Lattice parameter c, formation energy and mean nearest-neighbour distance of crystals of space group Pbcn that contain oxygen

The lattice parameter c, formation energy and mean nearest-neighbour distance shown below were not measured but calculated, with SevenNet-0+D3(BJ) in SevenNet 0.13.0, for 6 crystals of space group Pbcn that contain oxygen. We should keep in mind that the mean atomic mass is fixed by the formula and is therefore not a calculated result.

```
crystal  c (Å)  formation energy (eV/atom)  mean atomic mass (u)  mean nearest-neighbour distance (Å)
CO2       5.93                     -1.3483                 14.67                                 1.17
SiO2      4.50                     -2.7089                 20.03                                 1.77
MgNb2O6   5.07                     -2.6975                 34.01                                 1.91
GeO2      4.81                     -1.7313                 34.88                                 1.88
TaAlO4    4.78                     -3.0131                 45.32                                 1.90
SnO2      5.28                     -1.7901                 50.24                                 2.05
```

There is a clear trend between the formation energy and the lattice parameter c. On the whole, the crystals with a higher formation energy also show a larger lattice parameter c. We should not expect the rule to hold for every pair. For SiO2 and TaAlO4, the formation energy values are -2.7089 eV/atom and -3.0131 eV/atom, so SiO2 has the higher one, but the lattice parameter c values are 4.50 Å and 4.78 Å, and the lattice parameter c of SiO2 is smaller. In CO2 5.93 Å, SiO2 4.50 Å, GeO2 4.81 Å, SnO2 5.28 Å, one element is exchanged for the next member of its group, yet the lattice parameter c follows no single direction along the series.